Worked example with point defects in crystals that contain silicon: gap between filled and empty levels, distance to the site's neighbours and change in volume per atom

The table below lists the gap between filled and empty levels, distance to the site's neighbours and change in volume per atom of 9 point defects in crystals that contain silicon, all calculated with PBEsol in the unnamed plane-wave code.

| crystal | crystal structure | defect | gap between filled and empty levels (eV) | mean distance to neighbours (Å) | change in volume (%) |
|---|---|---|---|---|---|
| Y2Si2O7 | C2/m | 10% Sc | 4.8 | 2.1313 | −1.336 |
| Si6Ge3Sn | Imm2 | Ga-doped, cell of 30 atoms | 0.0 | 2.4088 | 0.482 |
| La2Si2O7 | P2_1/m | N-doped, cell of 44 atoms | 0.5 | 1.7143 | 0.894 |
| ZrSiO4 | I4_1/amd | C-doped, cell of 36 atoms | 1.0 | 1.7819 | 1.245 |
| MgSiN2 | Pna2_1 | V-doped, cell of 32 atoms | 0.2 | 1.8616 | 1.625 |
| Mg2Si2AsP3 | C2 | Te-doped, cell of 32 atoms | 0.0 | 2.7162 | 1.786 |
| CoSi | P2_13 | 6.25% Al | 0.0 | 2.5635 | 2.126 |
| SiGe3 | P-4m2 | Bi-doped, cell of 32 atoms | 0.0 | 2.7160 | 3.381 |
| CaSiO3 | cubic perovskite | S-doped, cell of 40 atoms | 2.6 | 2.0904 | 4.547 |

One trend stands out: when the distance to the site's neighbours is larger, the gap between filled and empty levels is in most cases smaller. Not every pair follows it. Compare Y2Si2O7 with 10% Sc and N-doped La2Si2O7: the distance to the site's neighbours of Y2Si2O7 with 10% Sc is 2.1313 Å, that of N-doped La2Si2O7 is 1.7143 Å, but for the gap between filled and empty levels we find 4.8 eV for Y2Si2O7 with 10% Sc and 0.5 eV for N-doped La2Si2O7, so the gap between filled and empty levels of Y2Si2O7 with 10% Sc is larger. Splitting the table into two groups helps. Those that contain oxygen, 4 crystals in all, average 2.2 eV in gap between filled and empty levels, compared with 0.0 eV for the rest.